**Crystals of space group P3m1: volume per atom, density, c-axis product of resistivity and mean free path and formation energy**

Using PBE as implemented in Quantum ESPRESSO, the volume per atom, density, c-axis product of resistivity and mean free path and formation energy were calculated for 10 crystals of space group P3m1. The results are shown below.

| crystal | volume per atom (Å³) | density (g/cm³) | c-axis product of resistivity and mean free path (×10⁻¹⁶ Ω m²) | formation energy (eV/atom) |
|---|---|---|---|---|
| V2AlCu | 13.6 | 5.9 | 11.80 | 0.0384 |
| Hf2AlCu | 18.7 | 9.9 | 26.20 | −0.0325 |
| AlWN2 | 11.3 | 8.8 | 7.81 | −0.5921 |
| HfWCN | 11.3 | 14.2 | 116.12 | −0.5990 |
| NiPtRu2 | 13.7 | 13.8 | 7.01 | 0.0296 |
| AlMoN2 | 11.3 | 5.5 | 9.05 | −0.6131 |
| TaMoN | 13.0 | 12.4 | 6.04 | −0.4575 |
| NiIrRu2 | 13.4 | 14.1 | 6.75 | 0.0196 |
| Ti2AlCu | 15.7 | 4.9 | 51.91 | −0.1035 |
| FeNi2Pt | 12.6 | 12.1 | 17.31 | −0.0074 |

Looking down the c-axis product of resistivity and mean free path column, the largest value belongs to HfWCN (116.12 ×10⁻¹⁶ Ω m²) and the smallest to TaMoN (6.04 ×10⁻¹⁶ Ω m²). In this table, the density and the c-axis product of resistivity and mean free path show no clear relation. HfWCN and NiIrRu2 have nearly the same density (14.2 g/cm³ and 14.1 g/cm³), but clearly different c-axis products of resistivity and mean free path (116.12 ×10⁻¹⁶ Ω m² and 6.75 ×10⁻¹⁶ Ω m²).